I ran PBEsol calculations in VASP for 6 point defects in crystals that contain aluminium and collected their defect formation energy, outward shift of the neighbours and maximum shift of a host atom in the table below.

```
crystal    crystal structure                                               defect  defect formation energy (eV)  mean outward shift of neighbours (Å)  max. shift of a host atom (Å)
Al2GaInP4                R3m  P vacancy (next to 1 Al and 3 In), cell of 31 atoms                           2.2                                  -0.2                           0.31
Al2AsP                    Pm            P vacancy (site 1 of 3), cell of 23 atoms                           3.9                                  -0.2                           0.43
Ti2AlMo              Heusler                  Mo-on-Al antisite, cell of 32 atoms                           0.6                                  -0.1                           0.08
Al7Cu                   Pmmm                         Cu vacancy, cell of 31 atoms                           0.7                                   0.0                           0.03
Al5GaN6                 P31m    Ga-on-Al antisite (site 1 of 2), cell of 36 atoms                           1.8                                   0.0                           0.05
AlInO3                    Cm    In-on-Al antisite (6-fold site), cell of 30 atoms                           3.7                                   0.2                           0.23
```

On the whole, the maximum shift of a host atom is larger where the defect formation energy is higher. The Cu vacancy in Al7Cu and the Mo-on-Al antisite in Ti2AlMo go against this. The Cu vacancy in Al7Cu has the higher defect formation energy of the two, 0.7 eV compared with 0.6 eV, but its maximum shift of a host atom, 0.03 Å, is smaller than the 0.08 Å of the Mo-on-Al antisite in Ti2AlMo. The maximum shift of a host atom ranges from 0.03 Å for the Cu vacancy in Al7Cu to 0.43 Å for the P vacancy in Al2AsP. For these energies the defects are neutral, and atoms are added or removed by exchange with the pure elements.